### Mean nearest-neighbour distance, product of resistivity and mean free path and Fermi velocity in crystals of two elements

Calculations with BEEF-vdW in VASP give the mean nearest-neighbour distance, product of resistivity and mean free path and Fermi velocity of the 15 crystals of two elements shown in the table.

| crystal | structure | mean nearest-neighbour distance (Å) | resistivity × mean free path (×10⁻¹⁶ Ω m²) | mean Fermi velocity (×10⁵ m/s) |
|---|---|---|---|---|
| Ti2N | CdI2 type | 2.100 | 8.2 | 2.1 |
| Hf2N | CdI2 type | 2.266 | 11.2 | 3.0 |
| Zr2N | CdI2 type | 2.289 | 10.0 | 2.5 |
| Cu2Rh | CdI2 type | 2.602 | 7.2 | 3.5 |
| Cu2Ir | CdI2 type | 2.603 | 8.0 | 4.0 |
| VRe | CsCl type | 2.630 | 9.9 | 5.1 |
| VMo | CsCl type | 2.663 | 6.2 | 6.4 |
| VW | CsCl type | 2.672 | 5.8 | 5.5 |
| RuMo2 | I4/mmm | 2.687 | 5.1 | 3.8 |
| CuPt2 | I4/mmm | 2.690 | 6.3 | 3.4 |
| Ta2Ru | I4/mmm | 2.774 | 8.1 | 3.7 |
| Nb2Ru | I4/mmm | 2.777 | 8.7 | 3.9 |
| In2Rh | antifluorite | 2.790 | 9.4 | 8.0 |
| Pd3Pt | Cu3Au type | 2.813 | 4.6 | 2.4 |
| Au3Pt | Cu3Au type | 2.935 | 10.2 | 6.8 |

Pd3Pt has the smallest product of resistivity and mean free path (4.6 ×10⁻¹⁶ Ω m²), and Hf2N the largest (11.2 ×10⁻¹⁶ Ω m²). The table shows no clear relation between product of resistivity and mean free path and mean nearest-neighbour distance. The product of resistivity and mean free path of Zr2N (10.0 ×10⁻¹⁶ Ω m²) is close to that of Au3Pt (10.2 ×10⁻¹⁶ Ω m²), while the mean nearest-neighbour distance is 2.289 Å and 2.935 Å respectively. The series Ti2N 8.2 ×10⁻¹⁶ Ω m², Zr2N 10.0 ×10⁻¹⁶ Ω m², Hf2N 11.2 ×10⁻¹⁶ Ω m², differing by one element down a group, shows a product of resistivity and mean free path rising at every step.